This brief covers 14 crystals of four elements. For each, it gives effective electron mass and band gap. The values come from PBEsol calculations run in VASP.

| crystal | electron mass (mₑ) | band gap (eV) |
|---|---|---|
| K3AuSi3Ge (Pmn2_1) | 0.63 | 0.76 |
| Ti2SnPb3O9 (Pmm2) | 0.59 | 1.99 |
| ZrHf2SnO8 (P-4m2) | 0.45 | 2.61 |
| Zn4Cd4Te7Se (P3m1) | 0.07 | 0.76 |
| MgCd4Te3Se2 (Imm2) | 0.08 | 0.77 |
| K2ScTlBr6 (Fm-3m) | 1.03 | 2.70 |
| Y3Ta2Al3O14 (C2) | 1.83 | 3.53 |
| HfSnCO (R3m) | 0.87 | 1.85 |
| Ca2Mg4Bi3Sb (P3m1) | 0.29 | 0.64 |
| AlGaIn2Se6 (P1) | 0.14 | 0.77 |
| LuY3S3O3 (Pm) | 0.84 | 1.97 |
| CdSiH2O4 (Pm) | 0.33 | 2.22 |
| Rb2Ca2SbAs (P4mm) | 0.22 | 1.47 |
| Hf2TiSnO8 (P3m1) | 1.25 | 3.80 |

The trend is positive. A larger effective electron mass usually comes with a larger band gap. Not every pair fits. For HfSnCO, the effective electron mass is 0.87 mₑ, larger than the 0.45 mₑ of ZrHf2SnO8. Its band gap of 1.85 eV is smaller than the 2.61 eV of ZrHf2SnO8.

The 3 crystals that contain selenium have a mean effective electron mass of 0.10 mₑ. The others average 0.76 mₑ. No crystal here exceeds Y3Ta2Al3O14 in effective electron mass, at 1.83 mₑ. None falls below Zn4Cd4Te7Se, at 0.07 mₑ.

Measured band gaps are usually larger than those from PBEsol.